Calculated defect formation energy, maximum shift of a host atom and outward shift of the neighbours of germanium vacancies

The following table gives 11 germanium vacancies together with their defect formation energy, maximum shift of a host atom and outward shift of the neighbours, as obtained from MACE-MPA-0 calculations run in MACE.

\begin{tabular}{lrrrrr}
\hline
crystal & crystal structure & defect & defect formation energy (eV) & max. shift of a host atom (Å) & mean outward shift of neighbours (Å) \\
\hline
Ta10Si3Ge3 & Fmm2 & Ge vacancy (next to 1 Si and 8 Ta), cell of 31 atoms & 2.2 & 0.155 & -0.067 \\
GeSnO4 & Pnc2 & Ge vacancy, cell of 23 atoms & 10.6 & 0.248 & 0.113 \\
Si11Ge3 & R3m & Ge vacancy (next to 3 Ge and 1 Si), cell of 41 atoms & 1.7 & 1.957 & -0.536 \\
CaBe2Ge2 & P4/nmm & Ge vacancy (5-fold site), cell of 29 atoms & 2.5 & 0.122 & 0.088 \\
Ge3C & P-6m2 & Ge vacancy (site 3 of 3), cell of 31 atoms & 0.4 & 0.483 & -0.452 \\
Ge & P6\_3/mmc & Ge vacancy (site 1 of 2), cell of 31 atoms & 1.9 & 0.389 & -0.294 \\
Si5Ge2 & R3m & Ge vacancy (site 3 of 4), cell of 41 atoms & 2.4 & 0.289 & -0.257 \\
Ge2Sn & P3m1 & Ge vacancy (site 7 of 8), cell of 35 atoms & 2.3 & 0.622 & -0.231 \\
SiGe7 & Amm2 & Ge vacancy (site 2 of 5), cell of 31 atoms & 1.9 & 0.469 & -0.322 \\
Ge6Te5Se & Cm & Ge vacancy (site 2 of 6), cell of 35 atoms & 0.1 & 0.251 & 0.014 \\
SiGeO4 & P2/c & Ge vacancy, cell of 23 atoms & 9.7 & 0.141 & 0.076 \\
\hline
\end{tabular}

The defect formation energy ranges from 0.1 eV for the Ge vacancy in Ge6Te5Se up to 10.6 eV for the Ge vacancy in GeSnO4. A larger outward shift of the neighbours and a higher defect formation energy tend to go together in these crystals, even if not every crystal fits the pattern. One exception is worth pointing out: the Ge vacancy in Ge6Te5Se has a larger outward shift of the neighbours than the Ge vacancy in Ge (0.014 Å against −0.294 Å), but its defect formation energy is lower, 0.1 eV compared with 1.9 eV. Two conventions apply to the defects: they are neutral, and their energies are for atoms exchanged with the pure elements.